## The mean nearest-neighbour distance and band gap of crystals of four elements

Using VASP at the PW91+U level, we obtain the mean nearest-neighbour distance and band gap for 11 crystals of four elements. The table below summarizes them. We derive the mean atomic mass from the formula alone, not from the calculations.

| crystal | mean atomic mass (u) | mean nearest-neighbour distance (Å) | band gap (eV) |
|---|---|---|---|
| MgZnSn2O6 (R3) | 42.3 | 2.0410 | 2.164 |
| MgZnSeS (Pmm2) | 50.2 | 2.4222 | 2.122 |
| MgMnSeS (Pmm2) | 47.6 | 2.5093 | 1.801 |
| SrZnSn2O6 (R3) | 48.6 | 2.0898 | 1.717 |
| CaZnPI (R3m) | 65.8 | 2.7210 | 1.647 |
| MgCdSeS (Pmm2) | 61.9 | 2.5322 | 1.566 |
| CaZnAsI (R3m) | 76.8 | 2.7853 | 1.250 |
| LaTiSeO2 (P4/mmm) | 59.5 | 2.3082 | 0.000 |
| LaTiTeO2 (P4/mmm) | 69.3 | 2.4076 | 0.000 |
| ZnHgTeSe (P3m1) | 118.1 | 2.6371 | 0.000 |
| LaTiSO2 (P4/mmm) | 50.2 | 2.2591 | 0.000 |

A larger band gap tends to go with a lower mean atomic mass in this table. One exception concerns CaZnPI and LaTiSO2: CaZnPI has the larger band gap, 1.647 eV compared with 0.000 eV, but its mean atomic mass, 65.8 u, is higher than the 50.2 u of LaTiSO2. The mean band gap is 0.000 eV among the 3 crystals that contain lanthanum and 1.533 eV among the others.

Whether every crystal considered here can be made lies beyond what such calculations show. A few exist only on paper.